This table contains 10 hydrogen interstitials in crystals that contain oxygen together with their defect formation energy and maximum gap near the Fermi level, each calculated with PBEsol as implemented in VASP.

```
crystal    crystal structure                            defect  defect formation energy (eV)  max. gap near the Fermi level (eV)
MgZn3O4                 P3m1  H interstitial, cell of 33 atoms                           1.2                               1.012
NaRhO2                  R-3m  H interstitial, cell of 29 atoms                           1.5                               0.498
BaCaGa4O8               Imm2  H interstitial, cell of 29 atoms                           1.5                               2.940
Cr2O3                   R-3c  H interstitial, cell of 41 atoms                           1.7                               0.915
HfO2                P4_2/mnm  H interstitial, cell of 25 atoms                           2.3                               4.036
BaTiO3                  P4mm  H interstitial, cell of 41 atoms                           3.3                               1.429
ZrO2                P4_2/mnm  H interstitial, cell of 25 atoms                           1.7                               3.744
TiO2                P4_2/mnm  H interstitial, cell of 25 atoms                           0.2                               2.134
Ba2TaGaO6             P4/mmm  H interstitial, cell of 31 atoms                           0.9                               1.837
LiNbO3                   R-3  H interstitial, cell of 41 atoms                           1.1                               3.101
```

With 4.036 eV, the maximum gap near the Fermi level of the H interstitial in HfO2 is the largest in the set. With 0.498 eV, that of the H interstitial in NaRhO2 is the smallest. The maximum gap near the Fermi level and the defect formation energy show no systematic relation here.

The defects are treated as neutral. Defect energies are given with respect to exchange of atoms with the pure elements.